**Point defects in crystals that contain nickel: maximum shift of a host atom, defect formation energy and density of states near the Fermi level**

The values in this table are calculated maximum shift of a host atom, defect formation energy and density of states near the Fermi level for 18 point defects in crystals that contain nickel, obtained with r2SCAN+rVV10 as implemented in the unnamed code.

```
crystal        crystal structure                                                                       defect  max. shift of a host atom (Å)  defect formation energy (eV)  DOS within 0.4 eV of the Fermi level (states/eV per atom)
Ti2Al2NiCu2Ir              P-4m2                                          Al-on-Ir antisite, cell of 32 atoms                           0.07                          1.86                                                       0.46
NiPdGe                    P4/nmm                                          Ni-on-Pd antisite, cell of 24 atoms                           0.08                          0.84                                                       0.21
MnZnNi6                   P4/mmm                                          Ni-on-Mn antisite, cell of 32 atoms                           0.04                          0.98                                                       0.77
SrNi2Ge                 P6_3/mmc                                                 Ni vacancy, cell of 31 atoms                           0.15                          0.55                                                       0.57
Ni4CuAuSn2                  R-3m      Au-on-Ni antisite (next to 1 Au, 3 Cu, 6 Ni and 4 Sn), cell of 32 atoms                           0.16                          0.76                                                       0.46
LiNi2P2                   I4/mmm                                                  P vacancy, cell of 24 atoms                           0.16                          2.74                                                       0.51
Ni2Cu7                     P-31m                        Cu vacancy (next to 10 Cu and 2 Ni), cell of 26 atoms                           0.04                          1.37                                                       0.57
CaNi3O4                    Pm-3n                                                 Ca vacancy, cell of 31 atoms                           0.06                          6.72                                                       0.26
Al5NiCu                      R3m                                          Ni-on-Cu antisite, cell of 28 atoms                           0.05                         -0.55                                                       0.37
Al2NiRu                  Heusler                                          Al-on-Ru antisite, cell of 32 atoms                           0.07                          2.06                                                       0.38
Ti2CoNi2Si4                 P3m1                                          Ni-on-Co antisite, cell of 36 atoms                           0.04                         -0.33                                                       0.26
Ni3S4                      Fd-3m                                           Ni-on-S antisite, cell of 28 atoms                           0.31                          1.43                                                       0.50
SrGa2NiPt                 P4/nmm                                                 Ni vacancy, cell of 29 atoms                           0.12                          0.50                                                       0.47
Co5NiS8                    F-43m                                   Co vacancy (6-fold site), cell of 27 atoms                           0.11                          2.60                                                       0.56
Al3NiPt                       Cm  N interstitial, −0.5% biaxial strain in the (11-20) plane, cell of 31 atoms                           0.32                          0.27                                                       0.23
TiAl2NiCu4                  Pmmm            Ni-on-Al antisite (next to 2 Al, 8 Cu and 2 Ti), cell of 32 atoms                           0.12                          0.05                                                       0.58
NiPtSi2                   Pmc2_1                                            Pt interstitial, cell of 33 atoms                           2.45                          0.51                                                       0.25
ThNi2                cubic Laves                                             B interstitial, cell of 25 atoms                           0.39                          0.33                                                       0.88
```

Of all entries, the Ca vacancy in CaNi3O4 has the highest defect formation energy (6.72 eV) and the Ni-on-Cu antisite in Al5NiCu the lowest (-0.55 eV). Within this table, the maximum shift of a host atom does not follow the defect formation energy in any clear way.

The defects are in the neutral charge state, and their energies are given for exchange of atoms with the pure elements.